The following table gives the calculated densities of states near the Fermi level of 11 crystals that contain nitrogen. The calculations were carried out with r2SCAN+rVV10 in VASP 6.6.1. The crystal structures had been relaxed beforehand with PBE. The column of mean atomic masses is derived from the formulae and does not depend on the calculations.

```
crystal,mean atomic mass (u),DOS within 0.2 eV of the Fermi level (states/eV per atom)
Zr4HfC2N3 (R-3m),60.9,0.231
AlGa2SbAs2N2 (P3m1),58.3,0.192
Zr3N2 (R-3m),60.3,0.437
TaNbN2 (P-3m1),75.5,0.177
Sc3TiN4 (Pm-3m),29.8,0.164
HfWN (Cm),125.4,0.300
Cr6RhRuN2 (P4/mmm),54.4,1.242
Nb3N2 (R-3m),61.3,0.428
Hf2TiN3 (Immm),74.5,0.376
NbVCN (P3m1),42.5,0.514
Hf2PN (R-3m),100.5,0.196
```

Within this set of crystals, the mean atomic mass shows no evident dependence on the density of states near the Fermi level.